## Crystals that contain titanium: transverse speed of sound, Young's modulus, maximum zone-centre phonon frequency without LO shift and elastic constant C33

For 10 crystals that contain titanium, the table gives the transverse speed of sound, Young's modulus, maximum zone-centre phonon frequency without LO shift and elastic constant C33 as calculated with PBEsol in VASP 6.6.1.

```
crystal	structure	transverse speed of sound (km/s)	Young's modulus (GPa)	max. phonon at Γ, no LO shift (cm⁻¹)	C33 (GPa)
TiSiN2	R-3m	6.983	580	760.64	615
Ti2NbCN2	I4/mmm	5.679	503	656.92	684
Ti2NbCN2	P3m1	5.527	481	661.19	514
SrTiAl2O6	P4/mmm	5.152	316	901.52	380
Ti4AlSiN2	P-6m2	5.143	296	612.36	327
HfTi2C2N	I4mm	4.948	481	689.28	600
Ba2HfTiO6	P4mm	3.704	249	754.26	242
Ti3AlCu2	P4/mmm	3.097	144	323.63	189
TiAlAu	P6_3/mmc	2.542	161	331.55	182
TiAlAg	P3m1	2.428	100	294.27	217
```

The maximum zone-centre phonon frequency without LO shift ranges from 294.27 cm⁻¹ for TiAlAg to 901.52 cm⁻¹ for SrTiAl2O6. The Young's modulus and the maximum zone-centre phonon frequency without LO shift mostly go up together in this table. Compare Ti2NbCN2 (I4/mmm) and SrTiAl2O6. The Young's modulus of Ti2NbCN2 (I4/mmm) is higher, 503 GPa against 316 GPa, but its maximum zone-centre phonon frequency without LO shift is lower: 656.92 cm⁻¹ against 901.52 cm⁻¹. Splitting the table, we find a mean maximum zone-centre phonon frequency without LO shift of 492.67 cm⁻¹ among the 5 crystals that contain aluminium and 704.46 cm⁻¹ among the remaining ones.